## Band gap and volume per atom for a set of crystals of space group Amm2 that contain oxygen

This table records the band gap and volume per atom calculated for 14 crystals of space group Amm2 that contain oxygen. VASP was used with PBE throughout.

| crystal | band gap (eV) | volume per atom (Å³) |
|---|---|---|
| Sr2Zr2Se5O | 0.36 | 27.4 |
| Ba2SrTi3O9 | 2.21 | 13.0 |
| Li8TiGeO8 | 4.46 | 10.0 |
| LiTaO3 | 2.72 | 12.6 |
| ZrHf2GeO8 | 2.50 | 11.2 |
| BaMgTi2O6 | 2.82 | 13.0 |
| MgCd2CuO4 | 0.00 | 14.1 |
| BaCaTi4Pb2O12 | 2.22 | 13.8 |
| BaCaTi2O6 | 2.26 | 12.7 |
| NbGeO3 | 0.00 | 13.5 |
| CaVSeO2 | 0.00 | 15.9 |
| CaZrSeO2 | 1.87 | 18.8 |
| Ag2Au2SeO | 0.00 | 22.0 |
| WMoTeO9 | 1.07 | 13.9 |

Crystals with a larger volume per atom mostly had a smaller band gap. The tendency did not hold for CaZrSeO2 and NbGeO3. CaZrSeO2 had a volume per atom of 18.8 Å³ and a band gap of 1.87 eV, while NbGeO3 had 13.5 Å³ and 0.00 eV, so the larger volume per atom came with the larger band gap. A further exception was found for Sr2Zr2Se5O and MgCd2CuO4: Sr2Zr2Se5O had the larger volume per atom (27.4 Å³ against 14.1 Å³), yet its band gap was larger than that of MgCd2CuO4 (0.36 eV against 0.00 eV). No crystal in the table had a volume per atom above that of Sr2Zr2Se5O, which was 27.4 Å³, or below that of Li8TiGeO8, which was 10.0 Å³.